### Results for films that contain selenium: band gap, mean nearest-neighbour distance and ionisation energy

Listed are 9 films that contain selenium with their band gap, mean nearest-neighbour distance and ionisation energy, as calculated in GPAW 26.7.0 with PBE.

<table>
<tr><th>crystal</th><th>crystal structure</th><th>film</th><th>band gap (eV)</th><th>mean nearest-neighbour distance (Å)</th><th>ionisation energy (eV)</th></tr>
<tr><td>MgZnSeS(11-20)</td><td>P3m1</td><td>8.1 Å</td><td>2.59</td><td>2.37</td><td>6.1</td></tr>
<tr><td>GeSe2(010)</td><td>Fdd2</td><td>10.1 Å</td><td>1.05</td><td>2.40</td><td>5.8</td></tr>
<tr><td>InAgSe2(110)</td><td>I-42d</td><td>10.9 Å</td><td>0.91</td><td>2.60</td><td>5.6</td></tr>
<tr><td>ZnHgSe2(11-20)</td><td>R3m</td><td>8.5 Å</td><td>1.07</td><td>2.50</td><td>5.6</td></tr>
<tr><td>Cd3TeSeS(010)</td><td>Imm2</td><td>6.6 Å</td><td>1.23</td><td>2.61</td><td>5.4</td></tr>
<tr><td>Pb5SeS4(010)</td><td>C2/m</td><td>8.6 Å</td><td>1.33</td><td>2.76</td><td>4.7</td></tr>
<tr><td>Sn2SeS(11-20)</td><td>R-3m</td><td>8.4 Å</td><td>0.92</td><td>2.69</td><td>4.6</td></tr>
<tr><td>SnPbSe2(11-20)</td><td>R-3m</td><td>8.7 Å</td><td>0.88</td><td>2.81</td><td>4.6</td></tr>
<tr><td>Ti3Se4(0001)</td><td>P6_3/m</td><td>5.3 Å</td><td>0.18</td><td>2.50</td><td>4.5</td></tr>
</table>

A tendency showed between ionisation energy and mean nearest-neighbour distance: as one rose, the other mostly fell. The comparison of Pb5SeS4(010) with Ti3Se4(0001) ran the other way. With 4.7 eV against 4.5 eV, Pb5SeS4(010) had the higher ionisation energy, yet its mean nearest-neighbour distance of 2.76 Å was larger than the 2.50 Å of Ti3Se4(0001).